This memo covers 10 crystals of two elements. Their elastic constant C44, transverse speed of sound and shear modulus come from PET-OMAD-S calculations run in UPET 0.3.1 and are given in the table that follows.

```
crystal,structure,C44 (GPa),transverse speed of sound (km/s),shear modulus (GPa)
Hf2Hg,I4/mmm,77.3,1.277,24.0
LaAg2,cubic Laves,14.2,1.277,14.4
Zn3Au,Cu3Au type,31.4,1.436,23.2
CaHg,CsCl type,27.4,1.687,22.1
GaRe3,Pm-3n,46.9,2.077,78.3
Pd3Sn,Cu3Au type,75.0,2.340,63.5
TaW7,Im-3m,116.2,2.416,111.8
IrSb3,Im-3,47.2,2.486,57.3
TaC,rock salt,107.5,3.267,156.3
Si9Ge,I-4,61.5,4.312,49.6
```

The table shows a positive tendency between transverse speed of sound and shear modulus. A higher transverse speed of sound mostly comes with a higher shear modulus. When Si9Ge and GaRe3 are compared, the tendency is reversed: Si9Ge has the higher transverse speed of sound, 4.312 km/s against 2.077 km/s, yet its shear modulus is lower, 49.6 GPa against 78.3 GPa. A second exception is CaHg, which has a higher transverse speed of sound than Hf2Hg (1.687 km/s against 1.277 km/s), yet its shear modulus is lower than that of Hf2Hg (22.1 GPa against 24.0 GPa).